### Maximum zone-centre phonon frequency without LO shift and formation energy in a set of crystals of four elements

The maximum zone-centre phonon frequency without LO shift and formation energy tabulated here were calculated for 12 crystals of four elements. The calculations used MACE-MPA-0 and were run in MACE.

| crystal | structure | max. phonon at Γ, no LO shift (cm⁻¹) | formation energy (eV/atom) |
|---|---|---|---|
| SrLa3As3S | P-6m2 | 246 | −1.450 |
| Sc2AlGa3N6 | P31m | 676 | −1.037 |
| Sr2SnPbO6 | I4/m | 671 | −2.110 |
| Co3PdSi2Ge2 | Pm | 346 | −0.383 |
| ScZn2Al3O8 | R-3m | 683 | −2.805 |
| SnSb2Te2S2 | I-4m2 | 221 | −0.073 |
| BaHf2PbO6 | Pm | 744 | −3.126 |
| Ga2In3AsN4 | Imm2 | 556 | −0.087 |
| Sr2CaTi2O7 | I4mm | 701 | −3.237 |
| Hg2Pb2SeS3 | R3m | 229 | −0.232 |
| Zr2HfTa3N6 | Pmm2 | 516 | −1.349 |
| RbLaHf2O6 | P4/mmm | 769 | −3.426 |

Crystals with a higher maximum zone-centre phonon frequency without LO shift tend, on the whole, to have a lower formation energy. Ga2In3AsN4 and SrLa3As3S illustrate an exception: the maximum zone-centre phonon frequency without LO shift of Ga2In3AsN4 (556 cm⁻¹) is higher than that of SrLa3As3S (246 cm⁻¹), but the formation energy of Ga2In3AsN4 (−0.087 eV/atom) is higher than that of SrLa3As3S (−1.450 eV/atom).

These results do not establish that all the crystals listed can be made, and some of them exist only on paper.